Listed below are 6 crystals that contain carbon together with their volume per atom, Grüneisen parameter, linear thermal expansion coefficient at 300 K and entropy at 298 K. These values were obtained from PET-OMAD-S calculations in UPET 0.3.1.

| crystal | structure | volume per atom (Å³) | Grüneisen parameter at 300 K | linear thermal expansion at 300 K (×10⁻⁶/K) | entropy at 298 K (J/(K·mol of atoms)) |
|---|---|---|---|---|---|
| TaNb3C4 | Pm-3m | 11.004 | 2.3 | 7.64 | 20.94 |
| LaB2C2 | P4/mbm | 11.446 | 0.6 | 2.83 | 14.17 |
| TaSiC2 | P-4m2 | 12.173 | 0.6 | 2.29 | 16.44 |
| SiSn3C4 | P-43m | 14.329 | 0.8 | 3.67 | 17.80 |
| LaC2 | I4/mmm | 16.568 | 2.5 | 16.79 | 25.52 |
| Sc3TlC | Pm-3m | 18.207 | 1.2 | 7.88 | 28.23 |

The largest volume per atom in the table belongs to Sc3TlC (18.207 Å³). The smallest belongs to TaNb3C4 (11.004 Å³). The data indicate that volume per atom and entropy at 298 K tend to increase together. A larger volume per atom is mostly accompanied by a higher entropy at 298 K. This does not hold for TaSiC2 and TaNb3C4. The volume per atom is 12.173 Å³ for TaSiC2 and 11.004 Å³ for TaNb3C4, whereas the entropy at 298 K is 16.44 J/(K·mol of atoms) for TaSiC2 and 20.94 J/(K·mol of atoms) for TaNb3C4, so that the entropy at 298 K of TaSiC2 is lower.